**Results: density of states near the Fermi level, distance to the site's neighbours and change in volume per atom for point defects in crystals that contain hafnium**

The table below lists the density of states near the Fermi level, distance to the site's neighbours and change in volume per atom of 10 point defects in crystals that contain hafnium, which I calculated with rSCAN in VASP 6.6.1.

```
crystal,crystal structure,defect,DOS within 0.4 eV of the Fermi level (states/eV per atom),mean distance to neighbours (Å),change in volume (%)
ZrHfN2,P-6m2,25% Se,0.407,2.7515,15.80
Zr2Hf2TiN5,R-3m,20% B,0.383,2.3299,4.11
Hf4CN3,R-3m,16.7% B,0.261,2.3239,2.59
ZrHf2C3,P2/m,16.7% B,0.214,2.3799,1.80
Hf4TiN5,R-3m,20% C,0.292,2.2065,1.54
HfAl3,I4/mmm,12.5% Zr,0.250,2.8920,0.27
ZrHf2Ti2N5,I4/mmm,20% O,0.337,2.2477,-0.11
Hf3TiCN3,P4mm,16.7% Nb,0.323,2.2481,-1.19
Zr2HfN3,P-3m1,25% Nb,0.274,2.2367,-2.14
ZrHf5N6,P-6m2,20% W,0.309,2.1900,-2.25
```

I get the highest density of states near the Fermi level for ZrHfN2 with 25% Se, at 0.407 states/eV per atom, and the lowest density of states near the Fermi level for ZrHf2C3 with 16.7% B, at 0.214 states/eV per atom. The change in volume per atom and the density of states near the Fermi level do not appear to be related in any clear way here. Among the entries, 3 crystals contain carbon. Their mean density of states near the Fermi level is 0.266 states/eV per atom, while the others average 0.322 states/eV per atom.